Films with (100) faces that contain silicon: calculated density of states near the Fermi level and work function

Calculations with PBEsol, carried out in GPAW 26.7.0, provide the density of states near the Fermi level and work function of the 7 films with (100) faces that contain silicon listed below. The crystal structures used here had previously been relaxed with PBE.

| crystal | crystal structure | film | DOS within 0.2 eV of the Fermi level (states/eV per atom) | work function (eV) |
|---|---|---|---|---|
| Si2GeC(100) | Pmn2_1 | 5.0 Å | 0.340 | 4.99 |
| PdSi(100) | – | 11 Å, Si at the surface | 0.401 | 4.91 |
| CoNiSiGe(100) | P2_1 | 13.7 Å | 0.455 | 4.75 |
| Pd4Si3Ge(100) | – | 11 Å, Ge at the surface | 0.472 | 4.75 |
| CoPdSi2(100) | P2_1 | 13.9 Å | 0.493 | 4.74 |
| Pd2SiGe(100) | Pmn2_1 | 8.7 Å | 0.411 | 4.69 |
| TiSi2(100) | Fddd | 3.6 Å | 0.645 | 4.02 |

At 0.645 states/eV per atom, the density of states near the Fermi level of TiSi2(100) is the highest in this set. That of Si2GeC(100), at 0.340 states/eV per atom, is the lowest. As a rule, though not without exceptions, the crystals with the higher density of states near the Fermi level are those with the smaller work function.

The tendency is not followed by Pd4Si3Ge(100) and Pd2SiGe(100). Here Pd4Si3Ge(100) has the higher density of states near the Fermi level, 0.472 states/eV per atom compared with 0.411 states/eV per atom, while its work function of 4.75 eV is larger than the value of 4.69 eV for Pd2SiGe(100). Averaged over the 4 crystals that contain germanium, the density of states near the Fermi level is 0.419 states/eV per atom. For the others, the average is 0.513 states/eV per atom.